### Elastic constant C33 and Young's modulus of crystals that contain cadmium

The table lists elastic constant C33 and Young's modulus for 16 crystals that contain cadmium, calculated with PET-OMat-S+D3(BJ) in UPET.

```
crystal     structure  C33 (GPa)  Young's modulus (GPa)
Zn3CdO4         P-4m2     147.13                  82.69
ZnCdHgSe3        P3m1      92.09                  44.95
CdHgS2           P3m1      88.48                  42.10
Cd3HgSeS3        P3m1      87.12                  42.62
CdAs2          I4_122      86.63                  45.87
Zn3Cd3Te5S       P3m1      86.55                  44.58
Cd2SeS           P3m1      84.35                  40.04
ZnCdTe2          P3m1      81.76                  40.58
MgCd2Te2Se       P3m1      66.90                  34.03
ZnCd2Te3        I-4m2      54.79                  38.96
Cd2Sb2Te5       P-3m1      51.89                  52.09
Cd5Te4Se          I-4      50.60                  33.46
Cd2HgTe3        I-4m2      44.46                  27.67
Cd2AsI           P3m1      37.32                  23.67
CdPbTe2           R3m      27.80                  20.23
CdHgI4          P-4m2      14.96                  15.37
```

A higher elastic constant C33 tends to go with a higher Young's modulus, with some exceptions. The trend does not hold for CdHgS2 and Cd2Sb2Te5. CdHgS2 has the higher elastic constant C33, 88.48 GPa against 51.89 GPa, but its Young's modulus is lower, 42.10 GPa against 52.09 GPa. The mean Young's modulus is 50.35 GPa among the 5 crystals that contain zinc and 34.29 GPa among the others. At 82.69 GPa, the Young's modulus of Zn3CdO4 is the highest Young's modulus in the table. At 15.37 GPa, that of CdHgI4 is the lowest Young's modulus.